## Point defects in crystals that contain titanium: calculated substitution energy, maximum atomic spin moment and gap between filled and empty levels

The table lists the substitution energy, maximum atomic spin moment and gap between filled and empty levels of 9 point defects in crystals that contain titanium, which we calculate with PBEsol in the unnamed code.

| crystal | crystal structure | defect | substitution energy (eV) | max. spin moment of an atom (μB) | gap between filled and empty levels (eV) |
|---|---|---|---|---|---|
| La2Ti2O7 | Fd-3m | V-doped, cell of 44 atoms | 2.62 | 0.8 | 0.00 |
| TiSiO4 | C2 | Bi-doped, cell of 36 atoms | 7.64 | 0.2 | 0.48 |
| Ti4Bi2O11 | C2/m | P-doped, cell of 34 atoms | 6.70 | 0.1 | 0.07 |
| TiZnO3 | R3c | V-doped, cell of 40 atoms | 2.56 | 0.8 | 0.00 |
| TiO2 | I4_1/amd | Rh-doped, cell of 30 atoms | 8.32 | 0.5 | 0.00 |
| ThTi2O6 | C2/c | Mn-doped, cell of 36 atoms | 4.19 | 2.3 | 2.05 |
| PbTiO3 | P4mm | C-doped, cell of 30 atoms | 8.11 | 0.8 | 0.17 |
| ZrTiO4 | Pmc2_1 | Cl-doped, cell of 24 atoms | 3.25 | 0.2 | 0.12 |
| TiSnO4 | Cmmm | V-doped, cell of 24 atoms | 2.45 | 0.7 | 0.23 |

Sorting by maximum atomic spin moment leaves the gap between filled and empty levels without a clear pattern. The defects carry no charge, and the energies assume exchange of atoms with the pure elements.